The table lists the mean nearest-neighbour distance, ionisation energy and surface energy of 8 films with (10-10) faces, calculated with HSE06 in the unnamed code.

| crystal | crystal structure | film | mean nearest-neighbour distance (Å) | ionisation energy (eV) | surface energy (J/m²) |
|---|---|---|---|---|---|
| Mg3N2(10-10) | P6_3/mmc | 12.0 Å | 2.044 | 3.9 | 1.4 |
| AlCuO2(10-10) | P6_3/mmc | 7.4 Å | 1.849 | 5.4 | 1.0 |
| K2Ge2Pb2O7(10-10) | P-3 | 10.0 Å | 1.951 | 5.4 | 0.6 |
| SrNiO3(10-10) | P6_3mc | 18.5 Å | 1.991 | 5.5 | 0.6 |
| AlAgO2(10-10) | P6_3/mmc | 7.5 Å | 1.928 | 5.8 | 0.8 |
| CsIBr2(10-10) | R-3m | 14.8 Å | 2.961 | 6.6 | 0.1 |
| In2S3(10-10) | R-3c | 5.7 Å | 2.420 | 7.2 | 0.2 |
| ZrGe2O6(10-10) | P-31m | 12.7 Å | 1.856 | 8.2 | 1.6 |

Crystals with a larger mean nearest-neighbour distance tend to have a lower surface energy. Mg3N2(10-10) and K2Ge2Pb2O7(10-10) run counter to this trend. The mean nearest-neighbour distance is 2.044 Å for Mg3N2(10-10) and 1.951 Å for K2Ge2Pb2O7(10-10), whereas the surface energy is 1.4 J/m² and 0.6 J/m², so that the surface energy of Mg3N2(10-10) is higher despite its larger mean nearest-neighbour distance. CsIBr2(10-10) has the largest mean nearest-neighbour distance in the table (2.961 Å), and AlCuO2(10-10) the smallest mean nearest-neighbour distance (1.849 Å).